Lattice parameter a and formation energy of crystals of space group Fm-3m that contain vanadium

Below are 10 crystals of space group Fm-3m that contain vanadium. Their lattice parameter a and formation energy were calculated with PET-OMAD-S. The program was UPET. Unlike the other values, the mean atomic mass is fixed by the formula.

| crystal | a (Å) | formation energy (eV/atom) | mean atomic mass (u) |
|---|---|---|---|
| NbVIr6 | 7.68 | -0.53 | 162 |
| VMo3 | 6.17 | -0.10 | 85 |
| V3Mo | 6.00 | -0.08 | 62 |
| V3Al | 5.99 | -0.08 | 45 |
| VW3 | 6.22 | -0.07 | 151 |
| V3W | 6.02 | -0.05 | 84 |
| TaV3 | 6.09 | 0.04 | 83 |
| Ta3V | 6.42 | 0.04 | 148 |
| NbV3 | 6.09 | 0.05 | 61 |
| Nb3V | 6.41 | 0.05 | 82 |

The mean atomic mass and the lattice parameter a tend to rise together. There may be exceptions. Not every pair follows the trend. For VMo3, the mean atomic mass is 85 u and the lattice parameter a is 6.17 Å. For Nb3V, they are 82 u and 6.41 Å. So VMo3 has the higher mean atomic mass but the smaller lattice parameter a. The largest lattice parameter a in the table belongs to NbVIr6, at 7.68 Å. The smallest belongs to V3Al, at 5.99 Å.